### Table of band gaps for crystals of space group Immm that contain fluorine

The table below lists the band gaps of 6 crystals of space group Immm that contain fluorine, calculated with PBE in GPAW. We did not relax the structures with the same method: that step was done with PBEsol. Keep in mind that the mean atomic mass comes from the formula alone, not from the calculations.

```
crystal    mean atomic mass (u)  band gap (eV)
ZnCd2NiF8                  41.7            1.5
CaZnCd2F8                  40.2            3.5
MgZnCd2F8                  38.9            3.5
Na3ClF2                    23.7            4.8
Ca2ZnF6                    28.8            5.3
Ca2MgF6                    24.3            6.9
```

In most cases, the crystal with the higher mean atomic mass has the smaller band gap. An example that does not fit is Ca2ZnF6, whose mean atomic mass (28.8 u) is higher than that of Na3ClF2 (23.7 u), although its band gap (5.3 eV) is larger than that of Na3ClF2 (4.8 eV). The band gap ranges from 1.5 eV for ZnCd2NiF8 to 6.9 eV for Ca2MgF6. The 3 crystals that contain cadmium have a mean band gap of 2.8 eV, the others one of 5.7 eV.